## Films with (110) faces that contain tellurium: surface energy, mean nearest-neighbour distance, electron affinity and band gap

The table lists the surface energy, mean nearest-neighbour distance, electron affinity and band gap of 10 films with (110) faces that contain tellurium, calculated with PBEsol in VASP 6.6.1.

```json
[
  {"crystal": "WSnTe2S2(110)", "crystal structure": "Imm2", "film": "5.4 Å", "surface energy (J/m²)": 0.3, "mean nearest-neighbour distance (Å)": 2.491, "electron affinity (eV)": 4.7, "band gap (eV)": 0.5},
  {"crystal": "AlCuTe2(110)", "crystal structure": "I-42d", "film": "8.5 Å", "surface energy (J/m²)": 0.4, "mean nearest-neighbour distance (Å)": 2.537, "electron affinity (eV)": 4.2, "band gap (eV)": 0.8},
  {"crystal": "ZnCdTe2(110)", "crystal structure": "I-42d", "film": "4.5 Å", "surface energy (J/m²)": 0.3, "mean nearest-neighbour distance (Å)": 2.612, "electron affinity (eV)": 3.2, "band gap (eV)": 2.2},
  {"crystal": "MgTe(110)", "crystal structure": "rock salt", "film": "4.2 Å", "surface energy (J/m²)": 0.4, "mean nearest-neighbour distance (Å)": 2.724, "electron affinity (eV)": 3.5, "band gap (eV)": 1.4},
  {"crystal": "AgInTe2(110)", "crystal structure": "I-42d", "film": "6.8 Å", "surface energy (J/m²)": 0.3, "mean nearest-neighbour distance (Å)": 2.729, "electron affinity (eV)": 4.4, "band gap (eV)": 0.8},
  {"crystal": "MgCdTe2(110)", "crystal structure": "I-42d", "film": "9.1 Å", "surface energy (J/m²)": 0.3, "mean nearest-neighbour distance (Å)": 2.753, "electron affinity (eV)": 3.6, "band gap (eV)": 2.0},
  {"crystal": "LiAgTe(110)", "crystal structure": "half-Heusler", "film": "11.5 Å", "surface energy (J/m²)": 0.3, "mean nearest-neighbour distance (Å)": 2.759, "electron affinity (eV)": 3.2, "band gap (eV)": 1.1},
  {"crystal": "HgTe(110)", "crystal structure": "zinc blende", "film": "11.5 Å", "surface energy (J/m²)": 0.2, "mean nearest-neighbour distance (Å)": 2.780, "electron affinity (eV)": 4.5, "band gap (eV)": 0.4},
  {"crystal": "Pb2TeSe(110)", "crystal structure": "P4mm", "film": "12.7 Å", "surface energy (J/m²)": 0.2, "mean nearest-neighbour distance (Å)": 2.932, "electron affinity (eV)": 3.9, "band gap (eV)": 0.6},
  {"crystal": "Pb2TeS(110)", "crystal structure": "P4/mmm", "film": "9.4 Å", "surface energy (J/m²)": 0.2, "mean nearest-neighbour distance (Å)": 2.951, "electron affinity (eV)": 4.2, "band gap (eV)": 0.2}
]
```

At 2.2 eV, ZnCdTe2(110) showed the largest band gap of the table. Pb2TeS(110) showed the smallest band gap, at 0.2 eV. A larger electron affinity generally went together with a smaller band gap. One exception was WSnTe2S2(110): its electron affinity was larger than that of Pb2TeS(110) (4.7 eV against 4.2 eV), yet its band gap was larger (0.5 eV against 0.2 eV).